Degree of spin polarisation near the Fermi level, density of states near the Fermi level and net spin moment per atom of crystals that contain cobalt

Using PBE in GPAW 26.7.0, the degree of spin polarisation near the Fermi level, density of states near the Fermi level and net spin moment per atom were calculated for 10 crystals that contain cobalt, and the results are tabulated below. Each structure had first been relaxed with PBEsol. The mean atomic mass is fixed by the formula and does not depend on the calculations.

| crystal | degree of spin polarisation (%) | DOS within 0.2 eV of the Fermi level (states/eV per atom) | mean atomic mass (u) | net moment per atom (μB) |
|---|---|---|---|---|
| Co4N (P-43m) | 32.66 | 1.08 | 49.95 | 0.73 |
| FeCo3 (P2/m) | 56.85 | 1.00 | 58.16 | 1.82 |
| GaCoCu2 (Heusler) | 36.31 | 0.75 | 63.94 | 0.16 |
| CoRu (P4/nmm) | 12.33 | 1.32 | 80.00 | 0.62 |
| Co3Sn2Se2 (R-3m) | 41.23 | 0.53 | 81.74 | 0.12 |
| Co2NiIr (P2_1/m) | 21.53 | 1.25 | 92.19 | 0.97 |
| CoPd3 (Cu3Au type) | 64.77 | 1.52 | 94.55 | 0.76 |
| CoNiPtRu (Pmm2) | 9.73 | 1.23 | 103.44 | 0.32 |
| In2Co3Pd3Bi2 (Pmm2) | 25.41 | 0.74 | 114.37 | 0.27 |
| CaCoNiBi2 (I-4m2) | 40.49 | 0.86 | 115.13 | 0.20 |

The largest net spin moment per atom belongs to FeCo3 and the smallest net spin moment per atom to Co3Sn2Se2. On the whole, the density of states near the Fermi level rises with the net spin moment per atom. Compare FeCo3 with CoRu: the net spin moment per atom is 1.82 μB against 0.62 μB, so larger for FeCo3, while the density of states near the Fermi level of FeCo3 is lower, 1.00 states/eV per atom against 1.32 states/eV per atom.